Listed here are 13 films that contain tantalum with their work function and density of states near the Fermi level, each obtained from an r2SCAN calculation in the unnamed code. These results rest on structures relaxed earlier with PBEsol.

| crystal | crystal structure | film | work function (eV) | DOS within 0.2 eV of the Fermi level (states/eV per atom) |
|---|---|---|---|---|
| Ta2C(10-10) | – | 8 Å, Ta at the surface | 3.73 | 0.72 |
| Zr4Ta6C5(11-20) | – | 8 Å, Zr at the surface | 3.07 | 0.82 |
| Ta2Nb2C3(11-20) | R3m | 4.7 Å | 3.82 | 0.54 |
| Ta3Nb2W5(100) | – | 8 Å, Nb at the surface | 3.89 | 1.02 |
| TaWMo3(010) | Cm | 8.9 Å | 4.64 | 0.72 |
| Ta2NbTe6(010) | C2/m | 5.4 Å | 5.24 | 0.60 |
| TaNb3V2C6(100) | C2/m | 9.2 Å | 4.11 | 0.42 |
| TiTaWC3(11-20) | P3m1 | 9.2 Å | 4.04 | 0.34 |
| ZrHfTa2NbC5(010) | Imm2 | 9.0 Å | 3.44 | 0.24 |
| TaNb3N4(100) | Imm2 | 5.9 Å | 3.86 | 0.57 |
| Ta2N(10-10) | P-31m | 4.6 Å | 3.68 | 0.70 |
| TiTa2NbO8(010) | Imm2 | 3.4 Å | 4.77 | 0.36 |
| Ta2CoRu(110) | P4/mmm | 8.5 Å | 4.51 | 0.82 |

Here, work function seems unrelated to density of states near the Fermi level.